Crystals of four elements and their calculated effective hole mass and band gap

I ran r2SCAN calculations in VASP 6.6.1 for 8 crystals of four elements, and the table gives the resulting effective hole mass and band gap. Structural relaxation was carried out separately, with HSE06+D3, prior to these calculations.

| crystal | hole mass (mₑ) | band gap (eV) |
|---|---|---|
| H3C4S3N (P2_1/c) | 1.2 | 0.812 |
| H4CSN2 (P-42_1m) | 2.3 | 4.057 |
| Bi6Te3Se4S2 (P-1) | 0.7 | 1.292 |
| H4SeCN2 (Pmc2_1) | 1.2 | 3.277 |
| H4CN2O (P-42_1m) | 5.0 | 5.656 |
| Bi2TeSeS (C2/m) | 0.3 | 0.636 |
| H4SeCN2 (P-42_1m) | 2.2 | 3.692 |
| Sb6Te3Se4S2 (P-1) | 0.4 | 0.893 |

At the upper end of the effective hole mass values is H4CN2O with 5.0 mₑ. At the lower end is Bi2TeSeS with 0.3 mₑ. The band gap and the effective hole mass broadly rise together. Crystals with a larger band gap mostly also have a larger effective hole mass.

This does not hold for Bi6Te3Se4S2 and H3C4S3N. Although the band gap of Bi6Te3Se4S2 is larger (1.292 eV compared with 0.812 eV), its effective hole mass is smaller (0.7 mₑ compared with 1.2 mₑ). A mean effective hole mass of 0.5 mₑ is found for the 3 crystals that contain tellurium, compared with 2.4 mₑ for the remainder. Some of the crystals considered exist only on paper, and calculations of this type do not indicate which of them can be made.